# Computed electron affinity, surface energy and band gap of films that contain chlorine

SIESTA calculations at the PBE level provide the electron affinity, surface energy and band gap listed here for 7 films that contain chlorine.

```json
[
  {"crystal": "Cd2PCl(11-20)", "crystal structure": "P3m1", "film": "8.6 Å", "electron affinity (eV)": 4.16, "surface energy (J/m²)": 0.213, "band gap (eV)": 1.0},
  {"crystal": "Na2MnCl4(010)", "crystal structure": "Pbam", "film": "12.0 Å", "electron affinity (eV)": 3.46, "surface energy (J/m²)": 0.257, "band gap (eV)": 2.3},
  {"crystal": "Na3Ag2Cl5(100)", "crystal structure": "C2/m", "film": "22.9 Å", "electron affinity (eV)": 3.97, "surface energy (J/m²)": 0.493, "band gap (eV)": 2.4},
  {"crystal": "BaHCl(100)", "crystal structure": "P4/nmm", "film": "4.4 Å", "electron affinity (eV)": 1.00, "surface energy (J/m²)": 0.400, "band gap (eV)": 4.4},
  {"crystal": "SrCl2(110)", "crystal structure": "fluorite", "film": "12.2 Å", "electron affinity (eV)": 1.12, "surface energy (J/m²)": 0.314, "band gap (eV)": 4.8},
  {"crystal": "CsCl(001)", "crystal structure": "rock salt", "film": "14.2 Å", "electron affinity (eV)": 0.67, "surface energy (J/m²)": 0.114, "band gap (eV)": 4.9},
  {"crystal": "BaCl2(010)", "crystal structure": "Pnma", "film": "7.1 Å", "electron affinity (eV)": 1.23, "surface energy (J/m²)": 0.361, "band gap (eV)": 5.4}
]
```

Surface energy ranges from 0.114 J/m² for CsCl(001) to 0.493 J/m² for Na3Ag2Cl5(100). There is no clear link between surface energy and electron affinity among these crystals.